For 13 crystals of three elements, heat capacity at 300 K, maximum zone-centre phonon frequency without LO shift, Poisson's ratio and transverse speed of sound were computed at the PBEsol level with VASP, as listed below.

```json
[
  {"crystal": "TiNiSb", "structure": "half-Heusler", "isobaric heat capacity at 300 K (J/(K·mol of atoms))": 24.5, "max. phonon at Γ, no LO shift (cm⁻¹)": 226.88, "Poisson's ratio": 0.3013, "transverse speed of sound (km/s)": 2.9},
  {"crystal": "SrRh2Ge2", "structure": "I4/mmm", "isobaric heat capacity at 300 K (J/(K·mol of atoms))": 24.1, "max. phonon at Γ, no LO shift (cm⁻¹)": 264.38, "Poisson's ratio": 0.2386, "transverse speed of sound (km/s)": 2.8},
  {"crystal": "GaInN2", "structure": "I-42d", "isobaric heat capacity at 300 K (J/(K·mol of atoms))": 18.8, "max. phonon at Γ, no LO shift (cm⁻¹)": 631.35, "Poisson's ratio": 0.2951, "transverse speed of sound (km/s)": 3.4},
  {"crystal": "TaNbAl6", "structure": "Cmmm", "isobaric heat capacity at 300 K (J/(K·mol of atoms))": 22.2, "max. phonon at Γ, no LO shift (cm⁻¹)": 397.25, "Poisson's ratio": 0.1820, "transverse speed of sound (km/s)": 4.4},
  {"crystal": "SrCd2P2", "structure": "P-3m1", "isobaric heat capacity at 300 K (J/(K·mol of atoms))": 23.9, "max. phonon at Γ, no LO shift (cm⁻¹)": 256.79, "Poisson's ratio": 0.2440, "transverse speed of sound (km/s)": 2.6},
  {"crystal": "Ga2SbAs", "structure": "R3m", "isobaric heat capacity at 300 K (J/(K·mol of atoms))": 23.7, "max. phonon at Γ, no LO shift (cm⁻¹)": 249.81, "Poisson's ratio": 0.2517, "transverse speed of sound (km/s)": 2.5},
  {"crystal": "ScPtSb", "structure": "half-Heusler", "isobaric heat capacity at 300 K (J/(K·mol of atoms))": 23.9, "max. phonon at Γ, no LO shift (cm⁻¹)": 228.82, "Poisson's ratio": 0.2968, "transverse speed of sound (km/s)": 2.5},
  {"crystal": "Al2AsP", "structure": "I-42d", "isobaric heat capacity at 300 K (J/(K·mol of atoms))": 21.4, "max. phonon at Γ, no LO shift (cm⁻¹)": 422.47, "Poisson's ratio": 0.2729, "transverse speed of sound (km/s)": 3.7},
  {"crystal": "SrMg2As2", "structure": "P-3m1", "isobaric heat capacity at 300 K (J/(K·mol of atoms))": 23.7, "max. phonon at Γ, no LO shift (cm⁻¹)": 266.27, "Poisson's ratio": 0.2053, "transverse speed of sound (km/s)": 3.1},
  {"crystal": "ZnHg2Te3", "structure": "P3m1", "isobaric heat capacity at 300 K (J/(K·mol of atoms))": 24.5, "max. phonon at Γ, no LO shift (cm⁻¹)": 176.54, "Poisson's ratio": 0.3360, "transverse speed of sound (km/s)": 1.5},
  {"crystal": "NbAlIr2", "structure": "P4/mmm", "isobaric heat capacity at 300 K (J/(K·mol of atoms))": 23.6, "max. phonon at Γ, no LO shift (cm⁻¹)": 361.27, "Poisson's ratio": 0.2794, "transverse speed of sound (km/s)": 3.1},
  {"crystal": "YNi2Si2", "structure": "I4/mmm", "isobaric heat capacity at 300 K (J/(K·mol of atoms))": 22.9, "max. phonon at Γ, no LO shift (cm⁻¹)": 400.12, "Poisson's ratio": 0.2843, "transverse speed of sound (km/s)": 3.5},
  {"crystal": "LiBiSe2", "structure": "R-3m", "isobaric heat capacity at 300 K (J/(K·mol of atoms))": 25.0, "max. phonon at Γ, no LO shift (cm⁻¹)": 230.10, "Poisson's ratio": 0.2519, "transverse speed of sound (km/s)": 1.9}
]
```

The maximum zone-centre phonon frequency without LO shift ranges from 176.54 cm⁻¹ for ZnHg2Te3 to 631.35 cm⁻¹ for GaInN2. As a rule, the entries with higher maximum zone-centre phonon frequencies without LO shift show lower heat capacities at 300 K. Counterexample: SrRh2Ge2, maximum zone-centre phonon frequency without LO shift 264.38 cm⁻¹, heat capacity at 300 K 24.1 J/(K·mol of atoms), against Ga2SbAs, maximum zone-centre phonon frequency without LO shift 249.81 cm⁻¹, heat capacity at 300 K 23.7 J/(K·mol of atoms). The maximum zone-centre phonon frequency without LO shift is higher for SrRh2Ge2, the heat capacity at 300 K higher.